**Entropy at 298 K, lattice parameter a and shear modulus for a set of crystals of the Cu3Au type**

We consider 8 crystals of the Cu3Au type. Their entropy at 298 K, lattice parameter a and shear modulus, given in the table, are results of PBEsol calculations carried out in VASP.

| crystal | entropy at 298 K (J/(K·mol of atoms)) | a (Å) | shear modulus (GPa) |
|---|---|---|---|
| Rh3Ir | 31.7 | 3.79 | 192.39 |
| Cu3Rh | 32.2 | 3.63 | 49.84 |
| PdRh3 | 32.7 | 3.80 | 128.99 |
| Pd3Pt | 36.7 | 3.88 | 58.54 |
| Pt3Rh | 38.0 | 3.88 | 97.57 |
| Pd3Pb | 40.8 | 4.04 | 55.46 |
| LaY3 | 47.6 | 5.03 | 19.63 |
| CaPb3 | 52.3 | 4.87 | 18.88 |

Of the crystals in the table, Rh3Ir has the highest shear modulus, at 192.39 GPa, and CaPb3 the lowest, at 18.88 GPa. The entropy at 298 K and the shear modulus tend to move in opposite directions: where the entropy at 298 K is higher, the shear modulus is mostly lower.

Consider, as a counterexample, Pt3Rh and Cu3Rh. The entropy at 298 K is 38.0 J/(K·mol of atoms) for Pt3Rh and 32.2 J/(K·mol of atoms) for Cu3Rh, whereas the shear modulus is 97.57 GPa and 49.84 GPa, so the shear modulus of Pt3Rh is higher despite its higher entropy at 298 K. The crystals Cu3Rh and PdRh3 have nearly the same entropy at 298 K (32.2 J/(K·mol of atoms) and 32.7 J/(K·mol of atoms)) but clearly different shear moduli (49.84 GPa and 128.99 GPa).